Calculations with PBEsol in VASP gave the formation energies shown here. The table contains 7 crystals of four elements. The mean atomic mass follows directly from the formula of each crystal.

| crystal | mean atomic mass (u) | formation energy (eV/atom) |
|---|---|---|
| LaZn2GaAs (P4/nmm) | 82.86 | −0.53 |
| GaGe2Sb3Se8 (C222) | 86.57 | −0.18 |
| CsLaSn2O6 (P4/mmm) | 60.52 | −2.18 |
| NbFeSe2O2 (Cmmm) | 56.45 | −1.17 |
| Ag6AsPO8 (P23) | 55.07 | −0.85 |
| Zr2HfSn3N8 (C2/m) | 59.22 | −0.79 |
| Na3LiB4O8 (P1) | 15.45 | −2.31 |

- The mean atomic mass and the formation energy tend to rise together. Where the mean atomic mass is higher, the formation energy is mostly higher too.
- CsLaSn2O6 and Ag6AsPO8 form an exception. The mean atomic mass of CsLaSn2O6 is 60.52 u, against 55.07 u for Ag6AsPO8. The formation energy of CsLaSn2O6 is −2.18 eV/atom, which is lower than the −0.85 eV/atom of Ag6AsPO8.
- The largest value of the formation energy is −0.18 eV/atom, for GaGe2Sb3Se8. The smallest is −2.31 eV/atom, for Na3LiB4O8.